Calculated maximum atomic spin moment, outward shift of the neighbours and maximum shift of a host atom of point defects in crystals that contain oxygen

For 7 point defects in crystals that contain oxygen, the table gives the maximum atomic spin moment, outward shift of the neighbours and maximum shift of a host atom obtained from r2SCAN+D3(BJ) calculations in VASP 6.6.1.

| crystal | crystal structure | defect | max. spin moment of an atom (μB) | mean outward shift of neighbours (Å) | max. shift of a host atom (Å) |
|---|---|---|---|---|---|
| BiClO | P4/nmm | Cl vacancy, cell of 23 atoms | 0.063 | -0.01 | 0.1 |
| CdH2O2 | P-3m1 | H vacancy, cell of 29 atoms | 0.697 | -0.02 | 0.2 |
| Mg2H2O3 | P-3m1 | H vacancy, cell of 27 atoms | 0.628 | 0.08 | 0.3 |
| As3H5O10 | P-1 | H vacancy (site 1 of 3), cell of 35 atoms | 0.687 | 0.08 | 0.3 |
| ZnCdH4O4 | P2/m | H vacancy (site 2 of 2), cell of 29 atoms | 0.422 | 0.06 | 0.8 |
| AgNO2 | Imm2 | N vacancy, cell of 31 atoms | 0.428 | -0.58 | 0.9 |
| ZrO2 | CdI2 type | Zr vacancy, cell of 26 atoms | 0.411 | 0.40 | 1.0 |

For these crystals, knowing the maximum shift of a host atom says little about the maximum atomic spin moment.